The table lists 16 crystals that contain silicon together with their formation energies, as calculated with r2SCAN in GPAW. Unlike the other columns, the mean atomic mass comes straight from the formula rather than from the calculations.

\begin{tabular}{lrrr}
\hline
crystal & structure & formation energy (eV/atom) & mean atomic mass (u) \\
\hline
Si5Ge3 & P-43m & 0.02 & 45 \\
Ni3PdSi4 & Pm & -0.45 & 49 \\
Si5Sn3 & Cmm2 & 0.15 & 62 \\
Zr2TiTa5Si4 & Cmm2 & -0.67 & 104 \\
Zr2Ru3MoSi3 & Amm2 & -0.79 & 74 \\
Si7Pb9 & Cm & 0.36 & 129 \\
ZrSiS & P4/nmm & -1.38 & 50 \\
HfTi3Si4 & Pmn2\_1 & -0.80 & 54 \\
NbWMoSi6 & Fmm2 & -0.39 & 60 \\
LaZr3Si4 & Pm & -0.80 & 66 \\
TaWSi2 & R-3m & 0.30 & 105 \\
CuSiAsS & R3m & -0.36 & 50 \\
HfTaSi & Ima2 & -0.68 & 129 \\
Co3NiRuSi10 & Imm2 & -0.37 & 41 \\
SrSi6N8 & Imm2 & -1.24 & 25 \\
ZrTi7Si8 & Pmmm & -0.52 & 41 \\
\hline
\end{tabular}

Of the crystals in the table, Si7Pb9 has the highest formation energy, at 0.36 eV/atom, and ZrSiS the lowest, at -1.38 eV/atom. We see no clear relation between the formation energy and the mean atomic mass in this table. The mean formation energy is -0.83 eV/atom among the 5 crystals that contain zirconium and -0.31 eV/atom among those that don't.